# Notes on volumes per atom in crystals of three elements

Calculated volumes per atom for 9 crystals of three elements (r2SCAN+rVV10, the unnamed code). Unlike the other columns, the mean atomic mass follows from the formula alone.

```
crystal   structure  volume per atom (Å³)  mean atomic mass (u)
SrHfBr6       Fm-3m                43.949                  93.2
InAlSb2    P6_3/mmc                26.067                  96.3
Ga2GeO4       P-42m                14.059                  39.4
NaScSe2      P4/mmm                21.484                  56.5
ScAlH6        Fm-3m                11.897                   9.7
SrSiH6         R-3m                 9.605                  15.2
RhAsBr6      P4/mmm                22.436                  82.2
GeSb2Te4       P2/m                31.092                 118.1
ZnBF5        P4/mmm                 8.912                  24.5
```

The largest volume per atom in the table is that of SrHfBr6 (43.949 Å³), the smallest that of ZnBF5 (8.912 Å³). Where the volume per atom is larger, the mean atomic mass tends to be higher as well. ScAlH6 goes against this: its volume per atom is larger than that of ZnBF5 (11.897 Å³ against 8.912 Å³), yet its mean atomic mass of 9.7 u is lower than the 24.5 u of ZnBF5.